**Calculated volume per atom and density of crystals that contain molybdenum**

The volume per atom and density given here for 16 crystals that contain molybdenum were calculated, with PET-OMAD-S as the method and UPET as the code. Unlike the other columns, the mean atomic mass is simply worked out from the formula.

| crystal | mean atomic mass (u) | volume per atom (Å³) | density (g/cm³) |
|---|---|---|---|
| CaMoSe4 (I4_1/a) | 75.32 | 26.25 | 4.76 |
| WMoSn2O10 (Pm) | 48.37 | 15.86 | 5.06 |
| CaMo2PbO8 (I-4) | 47.26 | 13.75 | 5.71 |
| Ti3Mo3Si4 (Amm2) | 54.38 | 14.32 | 6.31 |
| MoGeSnC (Pmm2) | 74.83 | 18.68 | 6.65 |
| MoAsP (Cmc2_1) | 67.28 | 15.46 | 7.23 |
| Zr3AlMo2N6 (P3m1) | 48.05 | 10.69 | 7.47 |
| GaMoSi (P3_212) | 64.59 | 14.04 | 7.64 |
| Mo3P2C (R32) | 60.30 | 12.82 | 7.81 |
| RuMoSi (half-Heusler) | 75.03 | 15.85 | 7.86 |
| ZrMoCN (R3m) | 53.30 | 11.02 | 8.03 |
| Nb3Mo3C4 (P4mm) | 61.46 | 11.98 | 8.52 |
| MoPbO3 (cubic perovskite) | 70.23 | 12.58 | 9.27 |
| HfNb2Mo3N6 (P-6m2) | 61.35 | 10.24 | 9.95 |
| WMo3N2 (Cm) | 83.28 | 11.87 | 11.65 |
| Hf2WMoN4 (C2/m) | 86.60 | 10.72 | 13.41 |

In most cases, the crystal with the higher density has the smaller volume per atom. Compare MoPbO3 and Zr3AlMo2N6: MoPbO3 has a higher density, 9.27 g/cm³ against 7.47 g/cm³, and still its volume per atom of 12.58 Å³ is larger than the 10.69 Å³ of Zr3AlMo2N6. MoPbO3 ends up denser than Zr3AlMo2N6 despite its larger volume per atom. Its atoms weigh 70.23 u on average, against 48.05 u for Zr3AlMo2N6, and because density is mean atomic mass over volume per atom, that difference in mass decides the comparison. The tendency also fails for RuMoSi and CaMo2PbO8. Although the density of RuMoSi (7.86 g/cm³) is higher than that of CaMo2PbO8 (5.71 g/cm³), the volume per atom of RuMoSi (15.85 Å³) is larger than that of CaMo2PbO8 (13.75 Å³). Although the atoms of RuMoSi take up more room than those of CaMo2PbO8, their mean mass is 75.03 u compared with 47.26 u. Since density is mean atomic mass over volume per atom, this higher mass is what makes RuMoSi the denser crystal. Hf2WMoN4 has the highest density in the table, 13.41 g/cm³, and CaMoSe4 the lowest, 4.76 g/cm³.

Not every crystal here is known to be makeable. Calculations of this kind cannot show that, and some of these crystals exist only on paper.